### Formation energies of crystals that contain germanium

This table holds calculated formation energies for 13 crystals that contain germanium. The method is RPA@r2SCAN, and the program is VASP 6.6.1. All structures were first relaxed with r2SCAN. The calculations here then started from them. The column with the mean atomic mass needs no calculation. The formula fixes it.

```
crystal,formation energy (eV/atom),mean atomic mass (u)
Ca2SiGeO6 (Fm-3m),-2.7923,28
SiGe3C4 (P-43m),0.1140,37
ZnGeO3 (R3c),-1.7689,37
Al3Ni4Ge (Im-3m),-0.4806,49
SiGe (P-6m2),0.0188,50
CoSiGe (P4/nmm),-0.1367,53
Ti2SiGe3 (C2),-0.3885,57
GeSe (CsCl type),0.2706,76
NbGe2 (P6_222),-0.3619,79
MoGe2 (I4/mmm),-0.1547,80
RuMoGe (P-6m2),-0.1629,90
ZrPdGe (half-Heusler),-0.8165,90
HfPdGe (half-Heusler),-0.7513,119
```

The formation energy ranges from −2.7923 eV/atom for Ca2SiGeO6 up to 0.2706 eV/atom for GeSe. No clear link between the formation energy and the mean atomic mass shows up in these rows.